Calculated net spin moments per atom of crystals of space group P3m1

Scope: 7 crystals of space group P3m1. Quantities: net spin moments per atom. Method: revPBE, run in FLEUR MaX-R8.1. Before these calculations, all structures had been relaxed with PBEsol. Mean atomic mass is derived from the formula, not from the calculations.

| crystal | net moment per atom (μB) | mean atomic mass (u) |
|---|---|---|
| CrCdTeS | 0.9 | 81.02 |
| Co2RhRu | 0.8 | 80.46 |
| Fe6Si3SnPb2 | 0.6 | 79.37 |
| Fe6Si3Ge2Sn | 0.5 | 56.94 |
| MnCrTeS | 0.2 | 66.65 |
| Zr2Ta3CrN6 | 0.2 | 71.78 |
| Ti4MoAs4C | 0.1 | 59.91 |

The net spin moment per atom and the mean atomic mass tend to rise together. Where the net spin moment per atom is larger, the mean atomic mass is mostly higher. The tendency does not hold for Fe6Si3Ge2Sn and MnCrTeS. Although Fe6Si3Ge2Sn has the larger net spin moment per atom, 0.5 μB against 0.2 μB, its mean atomic mass of 56.94 u is lower than the 66.65 u of MnCrTeS. The net spin moment per atom is largest for CrCdTeS, at 0.9 μB, and smallest for Ti4MoAs4C, at 0.1 μB.